**Worked example: mean nearest-neighbour distance, density and Fermi velocity of crystals of space group P4/mmm**

The table holds calculated mean nearest-neighbour distance, density and Fermi velocity for 10 crystals of space group P4/mmm. The method was PBEsol, and the program was GPAW.

```
crystal  mean nearest-neighbour distance (Å)  density (g/cm³)  mean Fermi velocity (×10⁵ m/s)
LuGaIn2                                3.081              9.3                            7.33
HgPbTeS                                2.916              8.8                            6.60
HgPd                                   2.837             14.9                            9.97
GaTlAs2                                2.776              8.0                            8.76
Hf2NiIr                                2.747             15.5                            3.62
Pb2SbF                                 2.712              8.6                            5.52
CoAg                                   2.640             10.1                            2.90
CoCuW2                                 2.618             15.4                            3.60
HfMoN2                                 2.198             11.8                            4.99
CuScO2                                 2.028              5.7                            5.31
```

The Fermi velocity and the mean nearest-neighbour distance mostly rise together. A crystal with a higher Fermi velocity usually has a larger mean nearest-neighbour distance. The trend fails for CuScO2 and CoAg. Their Fermi velocity values are 5.31 ×10⁵ m/s and 2.90 ×10⁵ m/s. Their mean nearest-neighbour distance values are 2.028 Å and 2.640 Å. The mean nearest-neighbour distance of CuScO2 is smaller, although its Fermi velocity is higher. Of all the crystals, HgPd has the highest Fermi velocity. It is 9.97 ×10⁵ m/s. At the other end stands CoAg, with 2.90 ×10⁵ m/s.